### Table of density of states near the Fermi level, density and lattice parameter a for crystals of space group P3m1 that contain sulfur

For 11 crystals of space group P3m1 that contain sulfur I calculated the density of states near the Fermi level, density and lattice parameter a with rev-vdW-DF2 in Quantum ESPRESSO. The results are in the table that follows. Unlike the calculated columns, the mean atomic mass needs nothing beyond the formula.

| crystal | mean atomic mass (u) | DOS within 0.2 eV of the Fermi level (states/eV per atom) | density (g/cm³) | a (Å) |
|---|---|---|---|---|
| TaWTe3S | 129.94 | 0.727 | 8.92 | 3.50 |
| PtWTe2S2 | 116.37 | 0.494 | 8.70 | 3.52 |
| ReWTeS3 | 98.97 | 0.363 | 8.25 | 3.32 |
| TaWTeS3 | 98.09 | 0.456 | 8.00 | 3.34 |
| HfMoTe2S2 | 98.96 | 0.405 | 7.02 | 3.50 |
| NbMoTe2SeS | 92.51 | 0.615 | 6.73 | 3.46 |
| TaMoSeS3 | 75.34 | 0.429 | 6.47 | 3.28 |
| TaPtSnS6 | 76.34 | 0.240 | 6.19 | 3.54 |
| ZrWSeS3 | 75.04 | 0.286 | 5.97 | 3.48 |
| GaGe2BiS5 | 64.92 | 0.291 | 5.08 | 3.80 |
| Ti2TeSe2S | 68.89 | 0.570 | 5.05 | 3.48 |

I see no clear relation between lattice parameter a and density of states near the Fermi level in this table. NbMoTe2SeS and ZrWSeS3 have nearly the same lattice parameter a (3.46 Å and 3.48 Å) but clearly different densities of states near the Fermi level (0.615 states/eV per atom and 0.286 states/eV per atom). No crystal in the table exceeds GaGe2BiS5 in lattice parameter a (3.80 Å), and none falls below TaMoSeS3 (3.28 Å).